Band gap, electron affinity and ionisation energy of films with (11-20) faces

I ran PBEsol calculations in SIESTA for 10 films with (11-20) faces, and the table collects their band gap, electron affinity and ionisation energy. All structures come from an earlier relaxation with PBE.

<table>
<tr><th>crystal</th><th>crystal structure</th><th>film</th><th>band gap (eV)</th><th>electron affinity (eV)</th><th>ionisation energy (eV)</th></tr>
<tr><td>YAl3N4(11-20)</td><td>P3m1</td><td>4.9 Å</td><td>1.62</td><td>2.644</td><td>4.261</td></tr>
<tr><td>ZnCdSeS(11-20)</td><td>P3m1</td><td>8.2 Å</td><td>1.96</td><td>4.014</td><td>5.978</td></tr>
<tr><td>HgSnPN(11-20)</td><td>P3m1</td><td>3.9 Å</td><td>1.35</td><td>3.623</td><td>4.975</td></tr>
<tr><td>Si2GeSn(11-20)</td><td>R3m</td><td>4.1 Å, H-capped</td><td>1.99</td><td>3.012</td><td>5.004</td></tr>
<tr><td>ScAl2P3(11-20)</td><td>P-6m2</td><td>3.6 Å</td><td>0.53</td><td>4.434</td><td>4.963</td></tr>
<tr><td>CdSnS3(11-20)</td><td>R-3</td><td>6.6 Å</td><td>1.53</td><td>4.746</td><td>6.274</td></tr>
<tr><td>Si2Ge(11-20)</td><td>P3m1</td><td>7.9 Å, H-capped</td><td>1.20</td><td>3.395</td><td>4.593</td></tr>
<tr><td>CdS(11-20)</td><td>wurtzite</td><td>8.4 Å</td><td>1.97</td><td>4.206</td><td>6.175</td></tr>
<tr><td>CaZn2Sb2(11-20)</td><td>P-3m1</td><td>4.5 Å</td><td>1.51</td><td>3.104</td><td>4.618</td></tr>
<tr><td>AlInCdO4(11-20)</td><td>R3m</td><td>8.4 Å</td><td>1.09</td><td>4.702</td><td>5.787</td></tr>
</table>

Where the ionisation energy is higher, the electron affinity is usually larger too. One exception is ZnCdSeS(11-20): its ionisation energy is higher than that of ScAl2P3(11-20) (5.978 eV against 4.963 eV), yet its electron affinity is smaller (4.014 eV against 4.434 eV). Si2GeSn(11-20) and ScAl2P3(11-20) have nearly the same ionisation energy (5.004 eV and 4.963 eV), but clearly different electron affinities (3.012 eV and 4.434 eV).